Calculated values of the outward shift of the neighbours, density of states near the Fermi level and defect formation energy for 14 point defects in crystals that contain selenium are summarized below. The calculations used PBE+D3(BJ) as implemented in VASP 6.6.1.

```
crystal     crystal structure                                                                          defect  mean outward shift of neighbours (Å)  DOS within 0.4 eV of the Fermi level (states/eV per atom)  defect formation energy (eV)
NbMo3Se3S5               P3m1                                Se-on-S antisite (site 3 of 5), cell of 36 atoms                                 0.043                                                      0.201                           0.6
Pt2Se3S                    Cm                       S-on-Pt antisite (next to 2 S and 4 Se), cell of 36 atoms                                 0.134                                                      0.237                           1.7
Pt3Se4S2                 C2/m                                S-on-Pt antisite (site 2 of 2), cell of 27 atoms                                 0.142                                                      0.242                           1.6
TaSnSe2S2                P3m1                                                    Ta vacancy, cell of 23 atoms                                 0.004                                                      0.301                           3.4
Sn2TeSeS2                P3m1  Sn-on-Te antisite, −0.75% biaxial strain in the (0001) plane, cell of 24 atoms                                -0.015                                                      0.330                          -0.2
TiPtSe4                 P-3m1                                     Se vacancy (next to 3 Pt), cell of 23 atoms                                 0.008                                                      0.385                           1.9
TiPt2Se6                P-3m1                                                    Pt vacancy, cell of 35 atoms                                -0.128                                                      0.412                           3.1
NbW3Se8                  Pmm2                                Se-on-W antisite (site 1 of 3), cell of 24 atoms                                 0.098                                                      0.436                           4.4
Ta3MoSe8                   Cm                                      Ta vacancy (site 1 of 3), cell of 23 atoms                                 0.010                                                      0.494                           4.0
TaWSe3S                  P3m1                                              Se-on-W antisite, cell of 24 atoms                                 0.106                                                      0.500                           4.6
NbMoSe2S2                P3m1                                             Se-on-Mo antisite, cell of 24 atoms                                 0.109                                                      0.527                           5.0
VMoSe2S2                 P3m1                                                    Mo vacancy, cell of 23 atoms                                -0.030                                                      0.576                           5.8
TiMoSe4                 P-6m2                                                    Mo vacancy, cell of 23 atoms                                -0.022                                                      0.597                           5.2
NbMoSe4                 P-6m2                                                    Mo vacancy, cell of 23 atoms                                -0.067                                                      0.702                           5.0
```

In general, the defect formation energy is higher where the density of states near the Fermi level is higher, with some exceptions. Compared with the S-on-Pt antisite in Pt2Se3S, the Sn-on-Te antisite in Sn2TeSeS2 has a higher density of states near the Fermi level (0.330 states/eV per atom versus 0.237 states/eV per atom) but a defect formation energy that is lower (-0.2 eV versus 1.7 eV), contrary to the general tendency.

One more departure from the trend concerns the Se vacancy in TiPtSe4 and the Ta vacancy in TaSnSe2S2, where the crystal with the higher density of states near the Fermi level, the Se vacancy in TiPtSe4 at 0.385 states/eV per atom against 0.301 states/eV per atom, does not have the expected defect formation energy: its value of 1.9 eV is lower than the 3.4 eV found for the Ta vacancy in TaSnSe2S2. Averaged over the 6 crystals that contain molybdenum, the density of states near the Fermi level is 0.516 states/eV per atom. For the remaining crystals, the average is 0.355 states/eV per atom. The density of states near the Fermi level ranges from 0.201 states/eV per atom for the Se-on-S antisite in NbMo3Se3S5 to 0.702 states/eV per atom for the Mo vacancy in NbMoSe4. The energies of the defects, which are neutral, are calculated for exchange of atoms with the pure elements.